**Calculated mean nearest-neighbour distance and density of states near the Fermi level of crystals that contain nickel**

We calculated the mean nearest-neighbour distance and density of states near the Fermi level of 11 crystals that contain nickel using PBE as implemented in GPAW, and the results are collected in the following table. Unlike the other columns, the mean atomic mass was obtained from the formula rather than from the calculations.

| crystal | mean nearest-neighbour distance (Å) | DOS within 0.2 eV of the Fermi level (states/eV per atom) | mean atomic mass (u) |
|---|---|---|---|
| CoNi2Si6 (I4/mmm) | 2.329 | 0.16 | 38.3 |
| Co2NiSi6 (Immm) | 2.323 | 0.25 | 38.3 |
| NiPt2Si6 (P-3m1) | 2.423 | 0.31 | 68.6 |
| TiAlNiRu (P4mm) | 2.582 | 0.38 | 58.7 |
| InNiAu2Sn (P3m1) | 2.746 | 0.43 | 137.2 |
| ZnNiBi2 (P-3m1) | 2.690 | 0.45 | 135.5 |
| TiCdNiCu (P4mm) | 2.606 | 0.48 | 70.6 |
| HfNiSiGe (Pm) | 2.470 | 0.52 | 84.5 |
| ZnNi3Si (Pm-3m) | 2.269 | 0.60 | 53.9 |
| AlNiCuIr (R3m) | 2.476 | 0.76 | 85.4 |
| Co2NiPd (Pmmm) | 2.458 | 1.20 | 70.7 |

In general, a larger mean nearest-neighbour distance goes along with a higher mean atomic mass in this set. For TiAlNiRu and Co2NiPd the tendency does not hold. With 2.582 Å, the mean nearest-neighbour distance of TiAlNiRu is larger than the 2.458 Å of Co2NiPd, yet its mean atomic mass, 58.7 u, is lower than 70.7 u. A further exception concerns TiCdNiCu and HfNiSiGe: although TiCdNiCu has the larger mean nearest-neighbour distance (2.606 Å against 2.470 Å), its mean atomic mass of 70.6 u is lower than the 84.5 u found for HfNiSiGe. Of all entries, InNiAu2Sn shows the largest mean nearest-neighbour distance, 2.746 Å, and ZnNi3Si the smallest, 2.269 Å.